# Calculated mean nearest-neighbour distance and density of states near the Fermi level of crystals of space group P-6m2

For 12 crystals of space group P-6m2, the mean nearest-neighbour distance and density of states near the Fermi level were calculated with SCAN, using VASP 6.6.1, and the results are collected in the following table.

```json
[
  {"crystal": "Li6CS", "mean nearest-neighbour distance (Å)": 2.1481, "DOS within 0.2 eV of the Fermi level (states/eV per atom)": 0.09},
  {"crystal": "Ti2W3N5", "mean nearest-neighbour distance (Å)": 2.1478, "DOS within 0.2 eV of the Fermi level (states/eV per atom)": 0.27},
  {"crystal": "Cd4CuAs3", "mean nearest-neighbour distance (Å)": 2.7249, "DOS within 0.2 eV of the Fermi level (states/eV per atom)": 0.30},
  {"crystal": "Ti4InGeC2", "mean nearest-neighbour distance (Å)": 2.3035, "DOS within 0.2 eV of the Fermi level (states/eV per atom)": 0.39},
  {"crystal": "Li2CdGe", "mean nearest-neighbour distance (Å)": 2.4958, "DOS within 0.2 eV of the Fermi level (states/eV per atom)": 0.45},
  {"crystal": "Li2CdSi", "mean nearest-neighbour distance (Å)": 2.4601, "DOS within 0.2 eV of the Fermi level (states/eV per atom)": 0.45},
  {"crystal": "Li2CdPb", "mean nearest-neighbour distance (Å)": 2.6948, "DOS within 0.2 eV of the Fermi level (states/eV per atom)": 0.45},
  {"crystal": "Li2CdSn", "mean nearest-neighbour distance (Å)": 2.6447, "DOS within 0.2 eV of the Fermi level (states/eV per atom)": 0.45},
  {"crystal": "Co3Pd", "mean nearest-neighbour distance (Å)": 2.4590, "DOS within 0.2 eV of the Fermi level (states/eV per atom)": 0.72},
  {"crystal": "TaCo6Mo", "mean nearest-neighbour distance (Å)": 2.4489, "DOS within 0.2 eV of the Fermi level (states/eV per atom)": 0.86},
  {"crystal": "Co3Ir", "mean nearest-neighbour distance (Å)": 2.4742, "DOS within 0.2 eV of the Fermi level (states/eV per atom)": 0.88},
  {"crystal": "Fe7Ru", "mean nearest-neighbour distance (Å)": 2.3957, "DOS within 0.2 eV of the Fermi level (states/eV per atom)": 1.05}
]
```

At the extremes of the table are Cd4CuAs3, whose mean nearest-neighbour distance of 2.7249 Å is the largest mean nearest-neighbour distance listed, and Ti2W3N5, whose mean nearest-neighbour distance of 2.1478 Å is the smallest mean nearest-neighbour distance. Comparing the density of states near the Fermi level with the mean nearest-neighbour distance across the table reveals no consistent pattern.